### Nickel-doped crystals and their calculated density of states near the Fermi level and maximum atomic spin moment

The density of states near the Fermi level and maximum atomic spin moment of the 9 nickel-doped crystals in the following table are calculated values, obtained with PBEsol as implemented in VASP 6.6.1.

| crystal | crystal structure | defect | DOS within 0.4 eV of the Fermi level (states/eV per atom) | max. spin moment of an atom (μB) |
|---|---|---|---|---|
| TaCo2 | cubic Laves | Ni-doped, cell of 24 atoms | 1.373 | 0.26 |
| CuPd | CsCl type | Ni-doped, cell of 32 atoms | 1.148 | 0.32 |
| MgCo2 | P6_3/mmc | Ni-doped, cell of 36 atoms | 1.135 | 1.30 |
| CoAg | R-3m | Ni-doped, cell of 32 atoms | 1.152 | 1.74 |
| Fe | bcc | Ni-doped, cell of 32 atoms | 0.970 | 2.20 |
| Fe3Sn | P6_3/mmc | Ni-doped, cell of 24 atoms | 0.805 | 2.25 |
| MgCo3O4 | P2/m | Ni-doped, cell of 32 atoms | 0.711 | 2.39 |
| Fe11Si5 | Pm-3m | Ni-doped, cell of 32 atoms | 0.752 | 2.57 |
| Fe2Co3Ge | P-3m1 | Ni-doped, cell of 36 atoms | 0.917 | 2.74 |

There is a general tendency for the maximum atomic spin moment to be smaller in crystals whose density of states near the Fermi level is higher. Ni-doped Fe2Co3Ge and Ni-doped MgCo3O4 go against this: Ni-doped Fe2Co3Ge has the higher density of states near the Fermi level of the two (0.917 states/eV per atom against 0.711 states/eV per atom), yet its maximum atomic spin moment is larger (2.74 μB against 2.39 μB).

The density of states near the Fermi level is highest for Ni-doped TaCo2, at 1.373 states/eV per atom, and lowest for Ni-doped MgCo3O4, at 0.711 states/eV per atom. Although the density of states near the Fermi level of Ni-doped CuPd (1.148 states/eV per atom) is almost equal to that of Ni-doped CoAg (1.152 states/eV per atom), their maximum atomic spin moments differ markedly, at 0.32 μB and 1.74 μB. Averaged over the 4 entries that contain iron, the density of states near the Fermi level is 0.861 states/eV per atom, compared with 1.104 states/eV per atom for the rest.